## Calculated band gaps of crystals of four elements

The band gaps of 13 crystals of four elements are given below. These values come from calculations with GLLB-SC in GPAW. Before these calculations, all structures had been relaxed with PBEsol. The mean atomic mass is not a calculated result. It follows directly from the chemical formula.

| crystal | band gap (eV) | mean atomic mass (u) |
|---|---|---|
| YScAl4N6 (Pm) | 3.0 | 27.15 |
| SiGeN2O (P2_1) | 6.1 | 28.95 |
| CsKH2F4 (I422) | 12.0 | 31.25 |
| MgZnSi2S6 (P1) | 4.6 | 33.82 |
| BaZrAl2O6 (P2_1/m) | 5.1 | 37.85 |
| ZrHfGe2O8 (I-4) | 6.9 | 45.25 |
| K2AgSbCl6 (Fm-3m) | 2.2 | 52.05 |
| HfTiSn2O6 (P4/mmm) | 2.3 | 55.98 |
| Mg2Zn4Te3S3 (P3m1) | 1.4 | 65.76 |
| AlIn3AsP3 (P1) | 1.9 | 67.41 |
| K2VAgSe4 (Fddd) | 1.7 | 69.11 |
| Al2Ga2Sb3P (Amm2) | 0.6 | 73.71 |
| AlInSbAs (R3m) | 0.4 | 84.62 |

The band gap ranges from 0.4 eV for AlInSbAs to 12.0 eV for CsKH2F4. So CsKH2F4 has the largest value, and AlInSbAs has the smallest. Next we compare the band gap with the mean atomic mass. Crystals with a larger band gap mostly have a lower mean atomic mass. An exception to the trend: ZrHfGe2O8 has a larger band gap than YScAl4N6 (6.9 eV against 3.0 eV), but a higher mean atomic mass (45.25 u against 27.15 u). Some crystals here contain antimony, namely 3 of them. Their band gap averages 1.1 eV. The rest average 4.5 eV.